## Computed band gaps for crystals that contain tin

In a series of GPAW 26.7.0 calculations with HSE06@PBE, the band gaps were determined for 8 crystals that contain tin, and the table summarizes the outcome. Before these calculations, the crystal structures had been relaxed with r2SCAN+D3(BJ). Unlike the other columns, the mean atomic mass was not calculated but derived from the formula of each crystal.

```
crystal           band gap (eV)  mean atomic mass (u)
HfSnCl8 (P2)              3.839                  58.1
HgSnSe2 (R3m)             0.561                 119.3
GeSnBi4Te8 (Cm)           0.275                 146.3
Sn2SeS3 (P3m1)            1.388                  68.8
GeSnSe2S2 (Pm)            0.957                  68.9
ZrHfSnS6 (P3m1)           1.916                  64.5
ZrHfSnSe6 (P3m1)          1.184                  95.8
Pt2SnS6 (P-31m)           1.923                  77.9
```

As a rule, though not without exceptions, the crystals with a larger band gap are those with a lower mean atomic mass. An exception to the trend appears when Pt2SnS6 is compared with Sn2SeS3. The band gap of Pt2SnS6, 1.923 eV, is larger than that of Sn2SeS3, 1.388 eV, and still its mean atomic mass is higher, 77.9 u against 68.8 u.

Of all the crystals listed, HfSnCl8 shows the largest band gap (3.839 eV) and GeSnBi4Te8 the smallest (0.275 eV). The mean band gap amounts to 2.313 eV among the 3 crystals that contain hafnium and to 1.021 eV among the remaining ones.